Here we have 13 crystals that contain oxygen, and the table gives their band gap and effective electron mass as we calculate them with PBEsol+D3 in SIESTA 5.4.2. The geometry comes from another method: we relax each crystal structure with PBE before computing anything else. The mean atomic mass in the table doesn't come from the calculations. We get it straight from the formula.

| crystal | structure | band gap (eV) | mean atomic mass (u) | electron mass (mₑ) |
|---|---|---|---|---|
| Si2GeO6 | C2 | 4.520 | 25 | 0.73 |
| GeO2 | P3_121 | 3.167 | 35 | 0.58 |
| Si2Ge2SN4O | Cm | 3.266 | 31 | 0.50 |
| LiBiO3 | R-3c | 0.414 | 53 | 0.43 |
| MgAl4CdO8 | F-43m | 3.427 | 27 | 0.33 |
| Mg3CdO4 | P3m1 | 1.095 | 31 | 0.30 |
| Mg4Zn3O7 | R3m | 2.259 | 29 | 0.30 |
| MgZnGeO4 | I2_12_12_1 | 2.364 | 32 | 0.30 |
| Zn4SiGeO8 | I-4 | 2.224 | 35 | 0.28 |
| MgGa4CdO8 | F-43m | 2.064 | 39 | 0.22 |
| MgIn4CdO8 | F-43m | 1.196 | 52 | 0.18 |
| MgZn3Cd2O6 | C222 | 0.568 | 45 | 0.12 |
| SnO2 | Pa-3 | 0.449 | 50 | 0.09 |

When the effective electron mass goes up, the band gap mostly goes up with it. Not every pair follows it. LiBiO3 has an effective electron mass of 0.43 mₑ and Zn4SiGeO8 one of 0.28 mₑ, but the band gap of LiBiO3 is 0.414 eV, which is smaller than the 2.224 eV of Zn4SiGeO8. Si2GeO6 has the largest effective electron mass in the table, 0.73 mₑ, and SnO2 has the smallest, 0.09 mₑ. MgAl4CdO8 0.33 mₑ, MgGa4CdO8 0.22 mₑ, MgIn4CdO8 0.18 mₑ: we swap one element for the next one down its group, and the effective electron mass goes down at every step. These results leave open whether every crystal in the list can be made, and some of them exist only on paper.